## Table of change in volume per atom and distance to the site's neighbours for point defects in crystals that contain carbon

The values in the following table are change in volume per atom and distance to the site's neighbours for 9 point defects in crystals that contain carbon, all computed with PET-OMat-S in UPET.

```json
[
  {"crystal": "MnCoTeC", "crystal structure": "Pmn2_1", "defect": "As-doped, cell of 32 atoms", "change in volume (%)": 3.7, "mean distance to neighbours (Å)": 2.4670},
  {"crystal": "Si4Ge3C", "crystal structure": "P-43m", "defect": "In-doped, cell of 32 atoms", "change in volume (%)": 2.0, "mean distance to neighbours (Å)": 2.3120},
  {"crystal": "SnC", "crystal structure": "P6_3mc", "defect": "25% N", "change in volume (%)": 1.2, "mean distance to neighbours (Å)": 2.2006},
  {"crystal": "Hf2NbCN2", "crystal structure": "Pmm2", "defect": "25% O", "change in volume (%)": 0.9, "mean distance to neighbours (Å)": 2.3712},
  {"crystal": "VTl2CS", "crystal structure": "P-6m2", "defect": "7.14% Pb", "change in volume (%)": 0.6, "mean distance to neighbours (Å)": 2.7336},
  {"crystal": "SiC", "crystal structure": "Imm2", "defect": "6.25% N, −3% biaxial strain in the (110) plane", "change in volume (%)": -0.5, "mean distance to neighbours (Å)": 1.8772},
  {"crystal": "Si4GeC3", "crystal structure": "P-43m", "defect": "12.5% P", "change in volume (%)": -0.7, "mean distance to neighbours (Å)": 2.0090},
  {"crystal": "HfMoSi2C4", "crystal structure": "P3m1", "defect": "Fe-doped, cell of 32 atoms", "change in volume (%)": -1.5, "mean distance to neighbours (Å)": 1.9131},
  {"crystal": "AlAuC2N4", "crystal structure": "C2/m", "defect": "25% B", "change in volume (%)": -2.5, "mean distance to neighbours (Å)": 1.3376}
]
```

On the whole, the distance to the site's neighbours rises with the change in volume per atom: where the change in volume per atom is larger, the distance to the site's neighbours is mostly larger too. The tendency does not hold for In-doped Si4Ge3C and VTl2CS with 7.14% Pb. Although In-doped Si4Ge3C has the larger change in volume per atom, 2.0 % compared with 0.6 %, its distance to the site's neighbours of 2.3120 Å is smaller than the 2.7336 Å of VTl2CS with 7.14% Pb.